### Calculated density of states near the Fermi level and volume per atom for crystals of two elements

For 13 crystals of two elements I calculated the density of states near the Fermi level and volume per atom with PBEsol, using VASP 6.6.1, and collected the results in the table below.

| crystal | structure | DOS within 0.2 eV of the Fermi level (states/eV per atom) | volume per atom (Å³) |
|---|---|---|---|
| BaAu5 | P6/mmm | 0.431 | 21.48 |
| Al3Ga | Cmmm | 0.389 | 16.38 |
| CoCu | P3m1 | 0.599 | 10.85 |
| YP2 | P6/mmm | 0.395 | 18.06 |
| SiSn | Iba2 | 0.228 | 24.12 |
| Cu2Ge | P-62m | 0.294 | 12.97 |
| Ni4Ir5 | I4/mmm | 1.635 | 12.68 |
| Mn3Ga4 | Immm | 0.700 | 13.61 |
| Ca2Ge | P6_3/mmc | 0.087 | 25.63 |
| Co3Pd | Cmmm | 1.179 | 11.59 |
| MgAl7 | R-3m | 0.380 | 16.85 |
| SrAu5 | P6/mmm | 0.335 | 20.66 |
| Mg5Au | R32 | 0.311 | 19.80 |

Of all the entries, CoCu has the smallest volume per atom (10.85 Å³), while Ca2Ge has the largest (25.63 Å³). As a rough rule, crystals with a larger volume per atom here tend to have a lower density of states near the Fermi level, though not in every case. BaAu5 and Cu2Ge go against the trend. The volume per atom is larger for BaAu5 (21.48 Å³ versus 12.97 Å³), but the density of states near the Fermi level of BaAu5 (0.431 states/eV per atom) is higher than that of Cu2Ge (0.294 states/eV per atom). Among the 3 crystals that contain gold, the mean volume per atom is 20.65 Å³. The remaining crystals give 16.27 Å³.